# Effective electron mass and minimum direct gap of crystals that contain fluorine, a worked exercise

Consider the following 8 crystals that contain fluorine. Their effective electron mass and minimum direct gap were calculated using the unnamed code at the r2SCAN+D4 level, and the results are given in the table. The mean atomic mass is simply worked out from the formula, and so stands apart from the calculated values.

| crystal | electron mass (mₑ) | mean atomic mass (u) | minimum direct gap (eV) |
|---|---|---|---|
| H4NF (P6_3mc) | 0.633 | 6.2 | 6.8 |
| AsH4F (P6_3mc) | 0.603 | 16.3 | 5.6 |
| RbPF6 (R-3) | 0.573 | 28.8 | 8.7 |
| CuHClF (R3m) | 0.395 | 29.8 | 1.5 |
| RbAsF6 (R-3) | 0.867 | 34.3 | 6.7 |
| RbLiBrF (R3m) | 0.469 | 47.8 | 4.9 |
| Sr2NF (Fd-3m) | 0.402 | 52.1 | 1.8 |
| BaSrCu2S2F2 (P4mm) | 0.518 | 56.8 | 2.0 |

Crystals with a larger minimum direct gap tend, on the whole, to have a larger effective electron mass as well. Compare RbPF6 with RbAsF6. The minimum direct gap of RbPF6 is larger (8.7 eV against 6.7 eV), while its effective electron mass is smaller (0.573 mₑ against 0.867 mₑ). A near match in minimum direct gap between H4NF and RbAsF6 (6.8 eV against 6.7 eV) does not carry over to the effective electron mass, which is 0.633 mₑ for H4NF and 0.867 mₑ for RbAsF6.